Results for crystals that contain silicon: maximum zone-centre phonon frequency without LO shift, volume per atom, minimum optical phonon frequency and formation energy

Below are the maximum zone-centre phonon frequency without LO shift, volume per atom, minimum optical phonon frequency and formation energy for 7 crystals that contain silicon. I obtained every value from PBE calculations run in VASP 6.6.1.

```json
[
  {"crystal": "LaNbSi2O8", "structure": "I-4m2", "max. phonon at Γ, no LO shift (cm⁻¹)": 1006, "volume per atom (Å³)": 12.124, "min. optical phonon at Γ (cm⁻¹)": 95.78, "formation energy (eV/atom)": -2.79},
  {"crystal": "Ni6MoSi6", "structure": "P6/mmm", "max. phonon at Γ, no LO shift (cm⁻¹)": 460, "volume per atom (Å³)": 11.914, "min. optical phonon at Γ (cm⁻¹)": -70.85, "formation energy (eV/atom)": -0.47},
  {"crystal": "ZrHfSi2O8", "structure": "I-4", "max. phonon at Γ, no LO shift (cm⁻¹)": 857, "volume per atom (Å³)": 9.974, "min. optical phonon at Γ (cm⁻¹)": 164.30, "formation energy (eV/atom)": -3.09},
  {"crystal": "ZrSiC2", "structure": "R3m", "max. phonon at Γ, no LO shift (cm⁻¹)": 749, "volume per atom (Å³)": 13.464, "min. optical phonon at Γ (cm⁻¹)": 135.67, "formation energy (eV/atom)": -0.01},
  {"crystal": "Hf2SiGeO8", "structure": "I-4", "max. phonon at Γ, no LO shift (cm⁻¹)": 827, "volume per atom (Å³)": 10.265, "min. optical phonon at Γ (cm⁻¹)": 134.90, "formation energy (eV/atom)": -2.84},
  {"crystal": "Si3P4", "structure": "P6_3", "max. phonon at Γ, no LO shift (cm⁻¹)": 526, "volume per atom (Å³)": 21.693, "min. optical phonon at Γ (cm⁻¹)": 65.56, "formation energy (eV/atom)": 0.06},
  {"crystal": "Co3IrSi3Ge", "structure": "R3", "max. phonon at Γ, no LO shift (cm⁻¹)": 391, "volume per atom (Å³)": 11.987, "min. optical phonon at Γ (cm⁻¹)": 123.16, "formation energy (eV/atom)": -0.48}
]
```

Of the crystals in the table, Si3P4 has the largest volume per atom (21.693 Å³) and ZrHfSi2O8 the smallest volume per atom (9.974 Å³). I see a general tendency for a larger volume per atom to go with a higher formation energy. I note an exception in LaNbSi2O8 compared with Ni6MoSi6: its volume per atom is larger (12.124 Å³ versus 11.914 Å³), while its formation energy is lower (−2.79 eV/atom versus −0.47 eV/atom).

Compared with measurement, PBE usually gives slightly larger volumes and hence slightly lower densities. In the table of phonon frequencies, I list imaginary frequencies as negative numbers. A negative entry therefore means that the structure is not stable in this form.